### Density, bulk modulus and longitudinal speed of sound of crystals of space group R-3 that contain oxygen

Here are 7 crystals of space group R-3 that contain oxygen, with their density, bulk modulus and longitudinal speed of sound as calculated with MACE-MPA-0 using MACE 0.3.16. Mean atomic mass comes straight from the formula rather than from the calculations.

```
crystal	mean atomic mass (u)	density (g/cm³)	bulk modulus (GPa)	longitudinal speed of sound (km/s)
TeSO6	32	5.374	135.97	7.5
SiSn3O8	43	6.840	233.31	7.5
Sc2AlBiO6	42	5.540	143.04	6.5
ScIn3O6	49	6.225	157.65	6.3
La4Zr2SiO12	50	6.447	157.07	6.2
Na2TaAsO6	40	5.969	149.68	6.1
Hf2ZnHgO6	72	9.423	174.71	5.4
```

Where the bulk modulus is higher, the density is mostly higher too. Not every pair fits. With a bulk modulus of 233.31 GPa, SiSn3O8 is ahead of Hf2ZnHgO6 at 174.71 GPa, but its density of 6.840 g/cm³ is lower than the 9.423 g/cm³ of Hf2ZnHgO6. Looking at bulk modulus alone, SiSn3O8 leads with 233.31 GPa, and TeSO6 trails with 135.97 GPa. A word of caution: calculations like these do not show that each crystal can be made, and some have never existed outside of paper.